A table of point defects in crystals that contain oxygen with their distance to the site's neighbours, change in volume per atom and maximum atomic spin moment

We list below the distance to the site's neighbours, change in volume per atom and maximum atomic spin moment of 7 point defects in crystals that contain oxygen. None of these numbers is measured: all come from LDA calculations run in GPAW.

| crystal | crystal structure | defect | mean distance to neighbours (Å) | change in volume (%) | max. spin moment of an atom (μB) |
|---|---|---|---|---|---|
| TiGeO4 | Cmmm | 25% N | 1.9614 | 3.86 | 0.30 |
| SiGeN2O | Cc | 25% Al | 1.8174 | 1.54 | 0.08 |
| GeO2 | P3_221 | 16.7% Al | 1.7509 | 0.68 | 0.16 |
| MgZnGe2O6 | R3 | Al-doped, cell of 40 atoms | 1.9022 | −0.59 | 0.06 |
| SnSiO4 | Cmmm | 25% N | 2.0384 | 3.35 | 0.31 |
| SiO2 | I-42d | 25% Li | 1.8945 | 25.86 | 0.43 |
| Mg2TiO4 | spinel | 12.5% Cl | 2.3996 | 8.40 | 0.44 |

The maximum atomic spin moment ranges from 0.06 μB for Al-doped MgZnGe2O6 up to 0.44 μB for Mg2TiO4 with 12.5% Cl. Crystals with a larger change in volume per atom mostly have a larger maximum atomic spin moment as well. TiGeO4 with 25% N and SnSiO4 with 25% N go against this. Although TiGeO4 with 25% N has the larger change in volume per atom of the two (3.86 % and 3.35 %), its maximum atomic spin moment of 0.30 μB is smaller than the 0.31 μB of SnSiO4 with 25% N.